# On the volume per atom and density of crystals of two elements

The table below lists the volume per atom and density of 6 crystals of two elements, which I calculated with vdW-DF-cx in VASP. The mean atomic mass in the table is not a result of the calculations. It follows directly from the formula.

```
crystal  structure  mean atomic mass (u)  volume per atom (Å³)  density (g/cm³)
PtS2     CdI2 type                 86.40                  17.6             8.17
SnS2     CdI2 type                 60.94                  22.9             4.43
Mg3Sb2       P-3m1                 63.29                  26.1             4.03
CuPt        P4/nmm                129.31                  13.4            16.06
TaS2     CdI2 type                 81.69                  18.8             7.21
TaSe2    CdI2 type                112.96                  21.3             8.81
```

On the whole, crystals with a higher density have a smaller volume per atom, though the rule is not strict. Compare TaSe2 and PtS2. The density is 8.81 g/cm³ for TaSe2 and 8.17 g/cm³ for PtS2, the volume per atom 21.3 Å³ and 17.6 Å³. Here the crystal with the higher density has the larger volume per atom, contrary to the trend. For TaSe2 the volume per atom is larger than for PtS2, yet the density is higher. I attribute this to the heavier atoms of TaSe2: 112.96 u on average, compared with 86.40 u. If we sort the table by volume per atom, CuPt comes at one end with 13.4 Å³ and Mg3Sb2 at the other with 26.1 Å³.